For 14 crystals of space group P4mm that contain silicon, the density and volume per atom come from calculations with PBEsol in Quantum ESPRESSO 7.5. The table collects them.

\begin{tabular}{lrr}
\hline
crystal & density (g/cm³) & volume per atom (Å³) \\
\hline
Li4ZrTiSi2O10 & 3.37 & 10.50 \\
YVCu2Si4 & 5.34 & 14.75 \\
CoPd2RuSi8 & 5.65 & 14.63 \\
YNbCu2Si4 & 5.67 & 15.43 \\
VSiGe & 6.27 & 13.39 \\
YTaCu2Si4 & 6.86 & 15.41 \\
Hf2Si2PCl & 8.02 & 16.56 \\
Hf2Si2PI & 8.43 & 18.75 \\
Co2Pd2IrSi5 & 8.95 & 12.31 \\
TaWSi3Ge & 10.15 & 14.22 \\
NiIrSi2 & 10.16 & 12.55 \\
TaSiGe & 10.29 & 15.14 \\
LaYPt4Si4 & 10.72 & 17.35 \\
Pt2SiGe & 13.59 & 14.99 \\
\hline
\end{tabular}

The volume per atom is largest for Hf2Si2PI (18.75 Å³) and smallest for Li4ZrTiSi2O10 (10.50 Å³). In this table, the volume per atom and the density show no clear relation. Density equals mean atomic mass divided by volume per atom. In practice we use u and Å³ and multiply by 1.6605. The result is in g/cm³. A similar volume per atom does not mean a similar density. YNbCu2Si4 has 15.43 Å³ and TaSiGe has 15.14 Å³, but their densities are 5.67 g/cm³ and 10.29 g/cm³. Consider the series YVCu2Si4 14.75 Å³, YNbCu2Si4 15.43 Å³, YTaCu2Si4 15.41 Å³. One element moves down its group, but the volume per atom does not follow a single direction.